Calculated distance to the site's neighbours and change in volume per atom for point defects in crystals that contain indium

Calculated values of the distance to the site's neighbours and change in volume per atom for 11 point defects in crystals that contain indium are collected in the table. The calculations used PBEsol in the unnamed code.

```
crystal     crystal structure                      defect  mean distance to neighbours (Å)  change in volume (%)
InGaZnO4                  R3m  Co-doped, cell of 28 atoms                           1.9660                 -3.66
AgInTe2                 P-4m2  Ga-doped, cell of 32 atoms                           2.6643                 -1.23
Ga3In2As5                 R3m                      20% Si                           2.5450                 -1.16
GaIn3As4                  R3m   P-doped, cell of 32 atoms                           2.5081                 -0.68
Mg2InAgTe4              I-42m  Sc-doped, cell of 40 atoms                           2.7718                 -0.07
AlInO3               P6_3/mmc  Ga-doped, cell of 40 atoms                           1.9367                  0.72
Ga2In6As7P                 Pm  Mg-doped, cell of 32 atoms                           2.5781                  0.76
ZnInAsSe                  R3m  Cd-doped, cell of 28 atoms                           2.6622                  1.40
ZnIn2SnAs4              I-42m  Cd-doped, cell of 32 atoms                           2.6069                  1.42
Sc2InN3                 P-3m1   S-doped, cell of 24 atoms                           2.4183                  4.13
InCuSe2                 I-42d                       25% W                           2.3771                  5.85
```

The change in volume per atom ranges from -3.66 % for Co-doped InGaZnO4 to 5.85 % for InCuSe2 with 25% W. Comparing the distance to the site's neighbours with the change in volume per atom does not reveal any clear pattern here. Co-doped InGaZnO4 and Ga-doped AlInO3 have nearly the same distance to the site's neighbours (1.9660 Å and 1.9367 Å), but clearly different values of change in volume per atom: -3.66 % and 0.72 %. The 4 crystals that contain gallium have a mean change in volume per atom of -1.19 %. For the others, the mean is 1.75 %.